# Density and volume per atom of crystals that contain rubidium

This table gives calculated values of density and volume per atom for 10 crystals that contain rubidium. The calculations were done with MACE-MPA-0 in MACE 0.3.16. Bear in mind that the mean atomic mass needs no calculation of this kind, since it comes straight from the formula.

```
crystal       structure  mean atomic mass (u)  density (g/cm³)  volume per atom (Å³)
RbSmS2             R-3m                    75              4.3                29.143
Rb2PdC2           P-3m1                    60              3.9                25.680
Rb4SiO4             P-1                    48              3.8                20.899
Rb2NaFeF6         Fm-3m                    36              3.6                16.559
RbTiCuP2          P-4m2                    52              3.3                25.886
RbYSO              Pmm2                    56              3.2                28.434
Rb2MnS2            Ibam                    58              3.2                30.402
RbCaInP2          P-4m2                    60              2.9                34.339
Rb2S       antifluorite                    68              2.8                39.873
RbClO3              R3m                    34              2.8                19.918
```

The mean atomic mass and the volume per atom tend to rise together in this table, although not without exception. Compared with RbCaInP2, RbSmS2 has the higher mean atomic mass (75 u against 60 u), yet its volume per atom of 29.143 Å³ is smaller than the 34.339 Å³ of RbCaInP2.

We see this again for Rb2PdC2 and RbYSO. Here Rb2PdC2 has the higher mean atomic mass, 60 u compared with 56 u for RbYSO. Even so, its volume per atom is smaller, at 25.680 Å³ as opposed to 28.434 Å³. The 4 crystals that contain sulfur have a mean volume per atom of 31.963 Å³, while the rest have a mean of 23.880 Å³. The largest volume per atom in this table is that of Rb2S, 39.873 Å³, while the smallest is that of Rb2NaFeF6, 16.559 Å³.